Calculated gap between filled and empty levels and maximum atomic spin moment for point defects in crystals that contain selenium

Listed below are 9 point defects in crystals that contain selenium with their gap between filled and empty levels and maximum atomic spin moment. All values were calculated with HSE06 in VASP 6.6.1. Before these calculations, the structures were relaxed with r2SCAN+rVV10.

\begin{tabular}{lrrrr}
\hline
crystal & crystal structure & defect & gap between filled and empty levels (eV) & max. spin moment of an atom (μB) \\
\hline
W2Mo2TeSe7 & Cm & Mo-on-Se antisite (site 1 of 7), cell of 24 atoms & 0.94 & 2.06 \\
WMoSe4 & P-6m2 & Ga-doped, cell of 24 atoms & 0.00 & 0.11 \\
WMo2Te4Se2 & P3m1 & P-doped, cell of 63 atoms & 0.50 & 0.20 \\
ZrSe2 & CdI2 type & Ru-doped, cell of 27 atoms & 0.42 & 1.56 \\
InSe & P-6m2 & Fe-doped, cell of 32 atoms & 0.00 & 3.30 \\
HfSe2 & CdI2 type & Mo-doped, cell of 27 atoms & 0.00 & 2.06 \\
SnSe2 & CdI2 type & Cu-doped, cell of 27 atoms & 0.00 & 0.28 \\
WSe2 & P6\_3/mmc & Fe-doped, cell of 24 atoms & 0.10 & 3.10 \\
MoSe2 & P6\_3/mmc & Co-doped, cell of 24 atoms & 0.16 & 1.90 \\
\hline
\end{tabular}

Averaged over the 4 crystals that contain molybdenum, the gap between filled and empty levels comes to 0.40 eV. The other crystals give a mean of 0.10 eV. When the crystals are compared by gap between filled and empty levels and by maximum atomic spin moment, no clear connection between the two is found.